Using the unnamed code with r2SCAN+rVV10, we calculated the outward shift of the neighbours, defect formation energy and maximum shift of a host atom for 9 point defects in crystals that contain selenium. The table shows what came out.

<table>
<tr><th>crystal</th><th>crystal structure</th><th>defect</th><th>mean outward shift of neighbours (Å)</th><th>defect formation energy (eV)</th><th>max. shift of a host atom (Å)</th></tr>
<tr><td>NbWSe4</td><td>P-6m2</td><td>Nb-on-W antisite, cell of 24 atoms</td><td>0.03</td><td>-1.2</td><td>0.034</td></tr>
<tr><td>TiMoSe2S2</td><td>P3m1</td><td>S-on-Se antisite (next to 3 Ti), cell of 24 atoms</td><td>-0.03</td><td>-0.4</td><td>0.036</td></tr>
<tr><td>Mo2Te3Se</td><td>P3m1</td><td>Se-on-Mo antisite (next to 3 Se and 3 Te), cell of 24 atoms</td><td>0.05</td><td>4.8</td><td>0.081</td></tr>
<tr><td>In4TeSeS2</td><td>P3m1</td><td>In-on-S antisite (site 1 of 2), cell of 32 atoms</td><td>0.04</td><td>3.1</td><td>0.106</td></tr>
<tr><td>PdSe2</td><td>Pa-3</td><td>Se-on-Pd antisite, cell of 24 atoms</td><td>0.14</td><td>1.5</td><td>0.144</td></tr>
<tr><td>TaMoSe4</td><td>P-6m2</td><td>Se vacancy (next to 3 Ta), cell of 23 atoms</td><td>-0.12</td><td>3.0</td><td>0.152</td></tr>
<tr><td>WSe2</td><td>P6_3/mmc</td><td>W-on-Se antisite, cell of 24 atoms</td><td>-0.15</td><td>5.4</td><td>0.156</td></tr>
<tr><td>NbW3Se8</td><td>P-6m2</td><td>W-on-Se antisite (site 2 of 4), cell of 36 atoms</td><td>-0.20</td><td>5.9</td><td>0.201</td></tr>
<tr><td>Zn4SeS3</td><td>P3m1</td><td>S vacancy (site 2 of 3), cell of 31 atoms</td><td>-0.21</td><td>4.3</td><td>0.591</td></tr>
</table>

The outward shift of the neighbours spans from -0.21 Å for the S vacancy in Zn4SeS3 to 0.14 Å for the Se-on-Pd antisite in PdSe2. The maximum shift of a host atom and the outward shift of the neighbours mostly move in opposite directions here. Not every pair fits. The Se-on-Pd antisite in PdSe2 has a maximum shift of a host atom of 0.144 Å and the Nb-on-W antisite in NbWSe4 one of 0.034 Å, so the maximum shift of a host atom of the Se-on-Pd antisite in PdSe2 is larger, but the outward shift of the neighbours of the Se-on-Pd antisite in PdSe2 is larger: 0.14 Å, compared with 0.03 Å for the Nb-on-W antisite in NbWSe4. The defect energies are for neutral defects, with atoms exchanged with the pure elements.